The birefringence and band gap of crystals that contain oxygen

This table covers 6 crystals that contain oxygen. For each, the birefringence and band gap were computed with LDA. VASP 6.6.1 was used.

```
crystal        structure  birefringence, extraordinary less ordinary index  band gap (eV)
Hf4TiSi2SnO16      P-4m2                                              0.13           3.76
CaTiO3            I4/mcm                                              0.01           2.35
SiO2              rutile                                              0.05           5.67
PbZrO3              P4mm                                             −0.07           2.08
TiO2              P3_221                                              0.04           3.42
LuGaO3               R3c                                             −0.05           3.71
```

At the top of the range in band gap stands SiO2, with 5.67 eV. At the bottom stands PbZrO3, with 2.08 eV. When the crystals are compared, a larger band gap is usually matched by a higher birefringence. Against this tendency, the birefringence of SiO2 (0.05) is lower than that of Hf4TiSi2SnO16 (0.13), although SiO2 has a larger band gap (5.67 eV against 3.76 eV). A close pair in band gap is formed by Hf4TiSi2SnO16 and LuGaO3, with 3.76 eV and 3.71 eV. In birefringence they are clearly apart: 0.13 and -0.05.